**Reading a table of longitudinal speed of sound, bulk modulus, mean nearest-neighbour distance and transverse speed of sound for crystals of two elements**

We calculated the longitudinal speed of sound, bulk modulus, mean nearest-neighbour distance and transverse speed of sound of 7 crystals of two elements with PBEsol, running the calculations in VASP. The table gathers the results.

| crystal | longitudinal speed of sound (km/s) | bulk modulus (GPa) | mean nearest-neighbour distance (Å) | transverse speed of sound (km/s) |
|---|---|---|---|---|
| AlNi (C2/m) | 6.71 | 164.30 | 2.431 | 3.61 |
| HfN (zinc blende) | 5.42 | 208.95 | 2.105 | 2.82 |
| Si3As4 (P-43m) | 5.26 | 64.20 | 2.403 | 3.10 |
| Zr3Pd5 (P4/mmm) | 4.88 | 166.97 | 2.774 | 2.25 |
| ZnSe (rock salt) | 4.54 | 82.67 | 2.638 | 2.43 |
| EuS (rock salt) | 4.33 | 62.48 | 2.857 | 2.63 |
| AlSb (NiAs type) | 4.22 | 66.61 | 2.851 | 1.99 |

There is a tendency here, though not a strict law. A higher longitudinal speed of sound generally goes with a smaller mean nearest-neighbour distance. The trend breaks for AlNi and HfN: AlNi has a higher longitudinal speed of sound (6.71 km/s, against 5.42 km/s for HfN), but the mean nearest-neighbour distance of AlNi is larger, at 2.431 Å against 2.105 Å. For mean nearest-neighbour distance, the table runs from 2.105 Å for HfN up to 2.857 Å for EuS.